# Calculated gap between filled and empty levels, maximum shift of a host atom and outward shift of the neighbours of point defects in crystals that contain copper

All values of gap between filled and empty levels, maximum shift of a host atom and outward shift of the neighbours in the table refer to 8 point defects in crystals that contain copper and were computed with the unnamed code at the r2SCAN level.

\begin{tabular}{lrrrrr}
\hline
crystal & crystal structure & defect & gap between filled and empty levels (eV) & max. shift of a host atom (Å) & mean outward shift of neighbours (Å) \\
\hline
CuGeF6 & P-1 & Cu-on-Ge antisite, cell of 32 atoms & 0.00 & 0.3 & 0.1 \\
Cu4SnP10 & R3m & P vacancy (site 4 of 4), cell of 29 atoms & 0.00 & 0.4 & 0.0 \\
CuP2 & P2\_1/c & P vacancy (5-fold site), cell of 23 atoms & 0.00 & 1.2 & -0.1 \\
GaCuHg2Te4 & I-4 & Te vacancy, cell of 31 atoms & 0.39 & 1.7 & -0.1 \\
Cu2WP2Cl2 & – & Cl vacancy, sheet, cell of 27 atoms & 0.25 & 0.7 & -0.1 \\
CuAgHgGeTe4 & I-4 & Ag vacancy, cell of 31 atoms & 0.00 & 0.2 & -0.2 \\
GaCuSiSe4 & I-4 & Si vacancy, cell of 34 atoms & 1.20 & 0.8 & -0.5 \\
InCuSiSe4 & I-4 & Si vacancy, cell of 34 atoms & 1.07 & 0.8 & -0.5 \\
\hline
\end{tabular}

In general, a larger outward shift of the neighbours goes along with a smaller gap between filled and empty levels in this set. For the Te vacancy in GaCuHg2Te4 and the Ag vacancy in CuAgHgGeTe4 the tendency does not hold. With -0.1 Å, the outward shift of the neighbours of the Te vacancy in GaCuHg2Te4 is larger than the -0.2 Å of the Ag vacancy in CuAgHgGeTe4, yet its gap between filled and empty levels, 0.39 eV, is larger than 0.00 eV.